We consider here 9 crystals that contain oxygen, whose effective electron mass and band gap were computed with LDA in VASP and are listed in the table that follows. Before these calculations, the structures were relaxed using PBE.

\begin{tabular}{lrr}
\hline
crystal & electron mass (mₑ) & band gap (eV) \\
\hline
ZrHf2SnO8 (Cm) & 0.67 & 3.51 \\
Y2SO2 (P-3m1) & 0.67 & 2.78 \\
YScO3 (P6\_3/mmc) & 0.91 & 3.08 \\
LaY7H8O8 (P4mm) & 0.57 & 1.77 \\
Sr2ZrSnO6 (P4/mcc) & 0.42 & 3.08 \\
Ba2SrCaZr4O12 (I4/mmm) & 0.49 & 3.09 \\
AlPO4 (P3\_121) & 0.51 & 5.36 \\
Zr4HfO10 (I4/m) & 0.81 & 3.24 \\
TiO2 (P3\_121) & 1.16 & 3.22 \\
\hline
\end{tabular}

At 5.36 eV, the band gap of AlPO4 is the largest in the table, whereas that of LaY7H8O8, at 1.77 eV, is the smallest. The band gap does not appear to follow the effective electron mass in any consistent way here. Averaged over the 3 crystals that contain yttrium, the band gap is 2.54 eV, compared with 3.58 eV for the others.